### Table of basal-plane product of resistivity and mean free path, Drude plasma energy and density: crystals of two elements

This page collects calculated values of basal-plane product of resistivity and mean free path, Drude plasma energy and density for 14 crystals of two elements. All calculations were carried out in the unnamed code with PBEsol.

| crystal | basal-plane product of resistivity and mean free path (×10⁻¹⁶ Ω m²) | Drude plasma energy (eV) | density (g/cm³) |
|---|---|---|---|
| CuW (P4/mmm) | 5.0 | 7.36 | 15.1 |
| PdRu (P4/nmm) | 4.2 | 7.20 | 12.3 |
| Sc2Al (P6_3/mmc) | 18.0 | 3.08 | 3.1 |
| GaAg (WC type) | 10.5 | 7.69 | 8.9 |
| Ga2Re (P6_3/mmc) | 17.3 | 3.65 | 11.4 |
| ScCu2 (I4/mmm) | 12.5 | 4.67 | 6.6 |
| VSi2 (I4/mmm) | 10.7 | 4.81 | 4.7 |
| ZrGa3 (I4/mmm) | 14.8 | 5.10 | 7.4 |
| ScSe (NiAs type) | 18.0 | 3.68 | 5.2 |
| TaGe3 (I4/mmm) | 8.4 | 6.67 | 9.9 |
| TaAl2 (I4/mmm) | 9.3 | 6.21 | 8.0 |
| Na2In (I4/mcm) | 30.0 | 5.60 | 2.9 |
| Hf2Cu (I4/mmm) | 15.1 | 3.71 | 12.9 |
| Mg2Ge (I4/mcm) | 15.4 | 6.87 | 3.3 |

The densities range from 2.9 g/cm³ for Na2In to 15.1 g/cm³ for CuW. There is a general tendency for the basal-plane product of resistivity and mean free path to decrease as the density increases, with some departures from it. Ga2Re and VSi2 run counter to this tendency. Ga2Re has the higher density of the two, 11.4 g/cm³ against 4.7 g/cm³, but a larger basal-plane product of resistivity and mean free path, 17.3 ×10⁻¹⁶ Ω m² against 10.7 ×10⁻¹⁶ Ω m². Averaged over the 3 crystals that contain copper, the density is 11.5 g/cm³. The remaining crystals average 7.0 g/cm³.